### Table of Young's modulus, density and Poisson's ratio for crystals of three elements

This entry records Young's modulus, density and Poisson's ratio of 7 crystals of three elements. The values were calculated with r2SCAN+rVV10, using VASP.

```
crystal  structure  Young's modulus (GPa)  density (g/cm³)  Poisson's ratio
BeBrCl        Ima2                  20.16              2.9             0.24
Ga3As2P      I-4m2                 124.92              5.0             0.24
LaRh3B       Pm-3m                 184.64              9.9             0.33
MoTeS          R3m                  81.86              6.6             0.23
AlRu2W     Heusler                 119.61             12.2             0.43
Ta4GeC3      P-43m                  65.95             10.7             0.44
LaHS        P4/nmm                 113.23              5.3             0.28
```

The highest density was found for AlRu2W, at 12.2 g/cm³. The lowest density was that of BeBrCl, at 2.9 g/cm³. In most pairs of crystals, the one with the higher Poisson's ratio also had the higher density. The comparison of BeBrCl with MoTeS ran the other way. With 0.24 against 0.23, BeBrCl had the higher Poisson's ratio, yet its density of 2.9 g/cm³ was lower than the 6.6 g/cm³ of MoTeS.